Minimum direct gap and effective electron mass for crystals of space group R3 that contain oxygen

Calculations with LDA in VASP 6.6.1 provided the minimum direct gap and effective electron mass for the 16 crystals of space group R3 that contain oxygen in the following table. Before these calculations, all structures had been relaxed with PBEsol. From the formula alone follows the mean atomic mass, so this column is not a calculated result.

| crystal | minimum direct gap (eV) | mean atomic mass (u) | electron mass (mₑ) |
|---|---|---|---|
| AlGa2InO6 | 2.804 | 37.7 | 0.3 |
| Mg2GeSnO6 | 2.730 | 33.6 | 0.3 |
| ScGaIn2O6 | 2.575 | 44.0 | 0.3 |
| AlGaIn2O6 | 2.303 | 42.2 | 0.2 |
| Cd2GeSnO6 | 0.868 | 51.2 | 0.2 |
| MgCdGeSnO6 | 1.660 | 42.4 | 0.2 |
| Zn3TeO6 | 1.243 | 42.0 | 0.2 |
| ScAlIn2O6 | 2.957 | 39.8 | 0.3 |
| YAlIn2O6 | 2.723 | 44.2 | 0.3 |
| MgSc2HfO6 | 4.532 | 38.9 | 2.1 |
| Y3AlO6 | 4.608 | 39.0 | 0.5 |
| LuAlIn2O6 | 2.690 | 52.8 | 0.3 |
| Zn2GeSnO6 | 1.440 | 41.8 | 0.2 |
| AlGa3O6 | 3.537 | 33.2 | 0.3 |
| Lu2MgHfO6 | 4.466 | 64.9 | 0.4 |
| Mg2SiGeO6 | 4.801 | 24.5 | 0.4 |

Where the effective electron mass is larger, the minimum direct gap is in most cases larger too. For MgSc2HfO6 and Mg2SiGeO6, the tendency is reversed. Although MgSc2HfO6 has the larger effective electron mass (2.1 mₑ against 0.4 mₑ), its minimum direct gap of 4.532 eV is smaller than that of Mg2SiGeO6, 4.801 eV. Averaged over the 4 crystals that contain tin, the minimum direct gap is 1.674 eV, compared with 3.270 eV for the rest.